**Data on maximum gap near the Fermi level and defect formation energy for point defects in crystals that contain aluminium**

Using GPAW with LDA, we calculated the maximum gap near the Fermi level and defect formation energy of 10 point defects in crystals that contain aluminium, and the results are collected in the table.

| crystal | crystal structure | defect | max. gap near the Fermi level (eV) | defect formation energy (eV) |
|---|---|---|---|---|
| VAlPb2O6 | Amm2 | V vacancy, cell of 39 atoms | 0.5 | 11.0 |
| YAl2In2N5 | R3m | N interstitial, cell of 41 atoms | 0.4 | 1.3 |
| TaAlSi2O8 | I-4m2 | O interstitial, cell of 25 atoms | 3.2 | 1.9 |
| GaAlSb2 | R3m | Sb vacancy (next to 1 Al and 3 Ga), cell of 27 atoms | 0.4 | 3.4 |
| ScAl5N6 | R3 | N vacancy (site 1 of 4), cell of 23 atoms | 2.7 | 6.2 |
| AlN | wurtzite | N-on-Al antisite, cell of 36 atoms | 1.7 | 12.9 |
| ScAlN2 | R3m | F interstitial, cell of 29 atoms | 2.9 | -1.5 |
| AlInO3 | R32 | H interstitial, cell of 41 atoms | 2.5 | 1.8 |
| AlIn6P7 | I-4m2 | P vacancy (site 3 of 4), cell of 27 atoms | 0.3 | 3.1 |
| Al2InP3 | I-4m2 | In interstitial, cell of 31 atoms | 0.9 | 4.1 |

Among all entries, the N-on-Al antisite in AlN shows the highest defect formation energy (12.9 eV) and the F interstitial in ScAlN2 the lowest (-1.5 eV). Here, defect formation energy and maximum gap near the Fermi level show no consistent connection. Each defect is neutral, and its energy assumes atoms exchanged with the pure elements.